## Computed effective electron mass, effective hole mass and band gap for crystals of three elements

The table lists the effective electron mass, effective hole mass and band gap of 11 crystals of three elements, calculated with r2SCAN in VASP 6.6.1. The calculations start from structures relaxed earlier with PBEsol. No calculation is needed for the mean atomic mass, which follows from the formula.

| crystal | structure | electron mass (mₑ) | hole mass (mₑ) | band gap (eV) | mean atomic mass (u) |
|---|---|---|---|---|---|
| ScInO3 | R-3 | 0.5 | 2.298 | 3.6 | 41.55 |
| Pb3SeS2 | P31m | 0.3 | 0.256 | 1.5 | 127.45 |
| LiNbO2 | P6_3/mmc | 1.6 | 0.632 | 1.8 | 32.96 |
| Mn2TeSe | C222 | 0.8 | 1.248 | 1.5 | 79.11 |
| ZrSiO4 | I4_1/a | 3.8 | 1.508 | 4.8 | 30.55 |
| Cs2IF | P4/mbm | 0.4 | 0.783 | 3.8 | 102.93 |
| Zr4Se3S5 | Cm | 0.3 | 0.393 | 0.3 | 63.51 |
| ZnSiO3 | Ibam | 0.5 | 1.577 | 4.0 | 28.29 |
| Sc3AlN4 | C2/m | 0.3 | 0.387 | 0.6 | 27.23 |
| MgZn2Se3 | I-4m2 | 0.2 | 0.371 | 2.3 | 65.33 |
| TiSiO4 | Pmn2_1 | 1.2 | 1.680 | 2.1 | 23.32 |

At the extremes of effective hole mass stand ScInO3 with 2.298 mₑ and Pb3SeS2 with 0.256 mₑ. Crystals with a larger effective electron mass tend to have a larger effective hole mass as well.

An exception is LiNbO2: its effective electron mass is larger than that of ScInO3 (1.6 mₑ against 0.5 mₑ), yet its effective hole mass is smaller (0.632 mₑ against 2.298 mₑ). ZrSiO4 likewise departs from the trend. With a larger effective electron mass than TiSiO4 (3.8 mₑ against 1.2 mₑ), it has an effective hole mass that is smaller, 1.508 mₑ against 1.680 mₑ. Averaged over the 5 crystals that contain oxygen, the effective hole mass is 1.539 mₑ, against 0.573 mₑ for the rest.